This page gives calculated band gap and effective hole mass for 8 crystals that contain fluorine. The calculations were done in VASP at the PBE level. The mean atomic mass in the table comes straight from the formula, not from the calculations.

```
crystal             band gap (eV)  mean atomic mass (u)  hole mass (mₑ)
CaF2 (fluorite)             7.110                 26.02             2.0
MgF2 (fluorite)             6.198                 20.77             2.0
Sr2CaMgF8 (I4/mmm)          6.147                 32.63             2.3
SrPbF4 (R-3m)               4.640                 61.80             5.4
CsTlPb2F6 (R3)              3.477                 86.57             0.7
Li4AgF5 (I4/mmm)            0.469                 23.06             1.0
BaZnPF (P4/nmm)             0.440                 63.17             0.5
K2Au2I3F3 (Fmm2)            0.360                 90.98             1.0
```

In terms of band gap, K2Au2I3F3 sits at the low end with 0.360 eV and CaF2 at the high end with 7.110 eV. On the whole, the mean atomic mass and the band gap move in opposite directions: a higher mean atomic mass tends to come with a smaller band gap. The trend breaks for Sr2CaMgF8 and Li4AgF5. Sr2CaMgF8 has a mean atomic mass of 32.63 u and Li4AgF5 one of 23.06 u, yet the band gap is 6.147 eV for Sr2CaMgF8 and 0.469 eV for Li4AgF5, so larger for Sr2CaMgF8.